Calculation of maximum shift of a host atom and outward shift of the neighbours for point defects in crystals that contain selenium

This table contains 14 point defects in crystals that contain selenium. Their maximum shift of a host atom and outward shift of the neighbours were computed in LAMMPS with Stillinger-Weber.

| crystal | crystal structure | defect | max. shift of a host atom (Å) | mean outward shift of neighbours (Å) |
|---|---|---|---|---|
| Zn4TeSe3 | R3m | Zn-on-Se antisite (site 3 of 3), cell of 32 atoms | 0.1 | 0.055 |
| Cd4Se3S | Cm | Cd vacancy (site 1 of 4), cell of 31 atoms | 0.0 | 0.005 |
| Zn3Cd3Se2S4 | P3m1 | S-on-Se antisite (next to 1 Cd and 3 Zn), cell of 36 atoms | 0.1 | -0.069 |
| Zn2SeS | Cm | Zn vacancy (site 2 of 6), cell of 23 atoms | 0.4 | -0.334 |
| Cd3TeSeS | P3m1 | Te-on-S antisite, −1.5% biaxial strain in the (0001) plane, cell of 24 atoms | 0.2 | 0.159 |
| Zn3CdSe2S2 | Cmm2 | Zn vacancy (site 2 of 2), cell of 31 atoms | 0.3 | -0.204 |
| Zn2CdHg3Se3S3 | P31m | S-on-Se antisite, cell of 36 atoms | 0.1 | -0.069 |
| MoTeSe | – | Te-on-Se antisite, sheet, cell of 36 atoms | 0.1 | 0.030 |
| Zn3Cd2Te4Se | R3m | Zn-on-Cd antisite (next to 3 Se and 1 Te), cell of 30 atoms | 0.1 | -0.115 |
| Zn2TeSe | P3m1 | Zn vacancy (site 5 of 6), cell of 35 atoms | 0.3 | -0.248 |
| Zn6Te5Se | P31m | Zn vacancy (site 3 of 3), cell of 35 atoms | 0.3 | -0.214 |
| Zn5CdSe3S3 | P3m1 | Zn vacancy (site 3 of 5), cell of 35 atoms | 0.4 | -0.327 |
| ZnCd5Se5S | Pm | Cd vacancy (site 5 of 5), cell of 23 atoms | 0.1 | -0.004 |
| Cd4Hg2Se5S | Cm | Cd vacancy (site 3 of 4), cell of 35 atoms | 0.1 | 0.015 |

- The largest outward shift of the neighbours in the table is found for the Te-on-S antisite in Cd3TeSeS (0.159 Å), the smallest for the Zn vacancy in Zn2SeS (-0.334 Å).
- Where the outward shift of the neighbours is larger, the maximum shift of a host atom is mostly smaller.
- Against the trend, a larger outward shift of the neighbours is found for the Te-on-S antisite in Cd3TeSeS than for the Cd vacancy in Cd4Se3S (0.159 Å and 0.005 Å), whereas the maximum shift of a host atom of the Te-on-S antisite in Cd3TeSeS is larger: 0.2 Å, compared with 0.0 Å.
- The 10 crystals that contain zinc have a mean outward shift of the neighbours of -0.153 Å. For the others, the mean is 0.052 Å.